The table lists minimum optical phonon frequency, mean nearest-neighbour distance and maximum zone-centre phonon frequency without LO shift for 19 crystals of four elements, calculated with MACE-MPA-0 in MACE 0.3.16. The atomic mass column is taken from the formula and was not calculated.

| crystal | min. optical phonon at Γ (cm⁻¹) | mean nearest-neighbour distance (Å) | max. phonon at Γ, no LO shift (cm⁻¹) | mean atomic mass (u) |
|---|---|---|---|---|
| NbSn2BiO6 (Amm2) | 50 | 2.053 | 778.81 | 63.5 |
| BaZr2PbO6 (I4mm) | -39 | 2.215 | 756.78 | 62.3 |
| BaSc2TiO6 (R32) | -315 | 1.995 | 731.36 | 37.1 |
| Na2VBiO6 (R3) | 102 | 2.018 | 717.35 | 40.2 |
| Ca2NbRuO6 (P4/mmm) | -121 | 2.117 | 687.13 | 37.0 |
| InAg5PO6 (P312) | 41 | 2.019 | 634.76 | 60.1 |
| TiTa2NbO8 (Cmmm) | 90 | 2.010 | 624.08 | 52.6 |
| GaInBSb3 (Cm) | 31 | 2.520 | 428.60 | 93.4 |
| CoNi6PtSi4 (Pm) | 80 | 2.324 | 370.12 | 59.9 |
| HfTaCo4Ge4 (Cmmm) | -45 | 2.411 | 341.06 | 88.6 |
| Mg3Hg5SeS7 (P3m1) | 15 | 2.542 | 339.29 | 86.2 |
| V3Co2NiSi3 (P3m1) | 85 | 2.329 | 324.61 | 46.0 |
| AlCoCuIr (F-43m) | 152 | 2.550 | 291.59 | 85.4 |
| Mn2CdFe4Ge (R-3m) | 89 | 2.431 | 276.25 | 64.8 |
| CaLa3As3S (P-6m2) | 47 | 2.896 | 273.31 | 89.2 |
| HfPtSiP (P4/nmm) | -86 | 2.634 | 246.07 | 108.2 |
| ZrTaNbRu3 (P4mm) | 56 | 2.735 | 188.87 | 111.4 |
| Ni4Ag2Au3Sn3 (P-3m1) | 32 | 2.664 | 177.44 | 116.5 |
| Cd2Pb3Te4Se (R-3m) | 23 | 3.112 | 129.68 | 143.6 |

Where the mean nearest-neighbour distance is larger, the maximum zone-centre phonon frequency without LO shift is lower in most cases. Not every pair follows this. For BaZr2PbO6 the mean nearest-neighbour distance is 2.215 Å, for TiTa2NbO8 it is 2.010 Å, yet the maximum zone-centre phonon frequency without LO shift of BaZr2PbO6, at 756.78 cm⁻¹, is higher than the 624.08 cm⁻¹ of TiTa2NbO8. Of all entries, Cd2Pb3Te4Se has the largest mean nearest-neighbour distance at 3.112 Å, while BaSc2TiO6 has the smallest at 1.995 Å. Any frequency listed below zero is imaginary, which means this form of the structure is not stable.